Calculated elastic constant C33 and Young's modulus of crystals that contain silver

For 10 crystals that contain silver, the elastic constant C33 and Young's modulus were calculated with EAM, using LAMMPS 22 Jul 2025. The results are collected in the following table.

| crystal | structure | C33 (GPa) | Young's modulus (GPa) |
|---|---|---|---|
| AlCu3Ag | R3m | 162 | 75.3 |
| NiCu2Ag | P4mm | 143 | 80.5 |
| Al2Cu2Ag | R3m | 172 | 94.7 |
| Ti2CuAg | P3m1 | 181 | 91.5 |
| Ag2Au3Pt | P4mm | 149 | 90.8 |
| Zr4CoAg | I422 | 157 | 41.9 |
| Ag3Pd | P-6m2 | 188 | 95.1 |
| CoCu2Ag | I4/mmm | 135 | 77.0 |
| Ti2Cu2Ag | R3m | 170 | 87.8 |
| Co6NiAg | P-6m2 | 297 | 147.6 |

As a tendency, the elastic constant C33 increased along with the Young's modulus across the table. This did not hold for NiCu2Ag and AlCu3Ag. The Young's modulus of NiCu2Ag was higher (80.5 GPa against 75.3 GPa), while its elastic constant C33 was lower (143 GPa against 162 GPa).